The following table gives the change in volume per atom and distance to the site's neighbours of 11 point defects in crystals that contain sulfur, as calculated with LDA in VASP 6.6.1.

| crystal | crystal structure | defect | change in volume (%) | mean distance to neighbours (Å) |
|---|---|---|---|---|
| Al2CdS4 | I-4 | Si-doped, cell of 35 atoms | 0.95 | 2.1393 |
| CdS | wurtzite | 12.5% Mn | -2.51 | 2.3550 |
| MgHgS2 | R3m | Li-doped, cell of 28 atoms | -1.31 | 2.3785 |
| AlCuSeS | R3m | 14.3% Pt | 0.61 | 2.3825 |
| MgS | P6_3mc | Ag-doped, cell of 32 atoms | 0.02 | 2.4582 |
| AlAgS2 | P3m1 | 25% Ge | 1.76 | 2.4937 |
| Hg2TeS | R3m | Au-doped, cell of 28 atoms | -1.87 | 2.5285 |
| Cd8Se7S | Pm | 7.14% As | -0.24 | 2.5547 |
| Cd4Te2SeS | Pmm2 | 25% Ag | -3.85 | 2.6142 |
| Sn4SeS7 | R3m | As-doped, cell of 24 atoms | 0.09 | 2.7078 |
| Ge3TeSeS | P3m1 | In-doped, cell of 24 atoms | 0.60 | 2.8271 |

No clear relation between the distance to the site's neighbours and the change in volume per atom was evident in this table. Of the crystals in the table, AlAgS2 with 25% Ge had the largest change in volume per atom, at 1.76 %, and Cd4Te2SeS with 25% Ag the smallest, at -3.85 %.